### Crystals of space group Fmmm that contain oxygen, with calculated mean nearest-neighbour distance and band gap

The following 9 crystals of space group Fmmm that contain oxygen were calculated with PBEsol in VASP, and the table reports their mean nearest-neighbour distance and band gap. The mean atomic mass is not a calculated result but follows directly from the chemical formula.

```
crystal        mean nearest-neighbour distance (Å)  mean atomic mass (u)  band gap (eV)
SnSiO4                                      1.7125                 35.13            2.3
ZrSiO4                                      1.7282                 30.55            4.2
Cs2AgAuO2                                   2.3230                100.44            1.3
W2S3O3                                      2.0640                 63.98            0.0
TaSbN2O                                     2.0611                 69.34            0.3
Pd2SeO                                      2.1945                 76.95            0.0
La2FeO4                                     2.1276                 56.81            0.0
TiSiO4                                      1.6802                 23.32            3.4
ZrSi4GeSn2O16                               1.8575                 32.07            2.4
```

SnSiO4 and ZrSiO4 have nearly the same mean nearest-neighbour distance (1.7125 Å and 1.7282 Å) but clearly different band gaps (2.3 eV and 4.2 eV). Taken as a whole, the entries with a larger mean nearest-neighbour distance show a smaller band gap in most cases. The trend does not hold for Cs2AgAuO2 and W2S3O3. Although the mean nearest-neighbour distance of Cs2AgAuO2 is larger (2.3230 Å compared with 2.0640 Å), its band gap of 1.3 eV is larger than the 0.0 eV of W2S3O3. Of the crystals in the table, 4 contain silicon. Their mean band gap is 3.1 eV, while that of the rest is 0.3 eV.

The band gaps obtained with PBEsol are, as a rule, smaller than measured band gaps. Not every crystal considered here is necessarily one that can be made, and calculations of this kind do not settle the question. Some exist only on paper.